Calculated Young's modulus, elastic constant C11 and minimum optical phonon frequency of crystals that contain nickel

Below are Young's modulus, elastic constant C11 and minimum optical phonon frequency for 19 crystals that contain nickel, as obtained from calculations with SevenNet-0 in SevenNet. Mean atomic masses are derived from the formulas, not from the calculations.

```
crystal,mean atomic mass (u),Young's modulus (GPa),C11 (GPa),min. optical phonon at Γ (cm⁻¹)
MnFe2NiPt2 (P4/mmm),103,186,514,55
CrNi2Mo (P4/mmm),66,209,420,126
NiCuRh (I4mm),75,186,345,132
Ni3RuSi2 (P-3m1),56,71,281,83
Al6Co2NiRu3 (P-3m1),53,144,279,77
TiNi3 (Cu3Au type),56,162,264,166
Co2Ni3Pt3 (P4mm),110,127,257,59
FeCoNi (P3m1),58,120,246,78
Ni3B (R-3c),47,112,236,65
Mg2Ni3N (R-3m),40,151,224,-269
Al5Ni3CuRh (P4mm),48,89,180,52
Ni4PtSi10 (R-3m),47,51,176,26
VNi4Si10 (R-3m),38,69,172,43
InCo2Ni (I4/mmm),73,83,169,64
Al4Ni3Ag (P4/mmm),49,96,154,41
Ga2Ni2Sn (P4/mbm),75,59,143,59
NiIrRuSi6 (I4mm),58,36,141,53
InNi2AuBi (P3m1),128,49,133,52
InNi2AgBi (P3m1),110,54,119,55
```

A higher elastic constant C11 mostly goes with a higher Young's modulus in this table. Ni3RuSi2 and Mg2Ni3N do not follow this tendency. Ni3RuSi2 has the higher elastic constant C11 (281 GPa against 224 GPa), but its Young's modulus is lower (71 GPa against 151 GPa). Ni3RuSi2 and Al6Co2NiRu3 have nearly the same elastic constant C11 (281 GPa and 279 GPa) but clearly different Young's moduli (71 GPa and 144 GPa). Phonon frequencies below zero in this table are imaginary frequencies. They show that the structure is unstable in this form. These calculations do not show whether all of these crystals can be made. Some of them exist only on paper.